### Computed density and volume per atom across crystals of space group Pm-3m that contain boron

We report the density and volume per atom of 7 crystals of space group Pm-3m that contain boron, calculated at the SCAN level with VASP.

```
crystal  density (g/cm³)  volume per atom (Å³)
ScPt3B              14.5                  14.7
ScZn3B               5.8                  14.4
ScRh3B               9.0                  13.5
SrB6                 3.5                  10.4
LaB6                 4.8                  10.2
CaB6                 2.5                  10.1
YB6                  3.8                   9.7
```

Among all entries, ScPt3B has the largest volume per atom at 14.7 Å³, while YB6 has the smallest at 9.7 Å³. Where the density is higher, the volume per atom is usually larger too.

This does not hold for ScRh3B and ScZn3B: ScRh3B has the higher density (9.0 g/cm³ against 5.8 g/cm³), but its volume per atom is smaller (13.5 Å³ against 14.4 Å³). For every crystal here, the density follows from the mean atomic mass in u divided by the volume per atom in Å³, multiplied by 1.6605 to give g/cm³. Among the 3 crystals that contain scandium, the mean volume per atom is 14.2 Å³. For all others it is 10.1 Å³.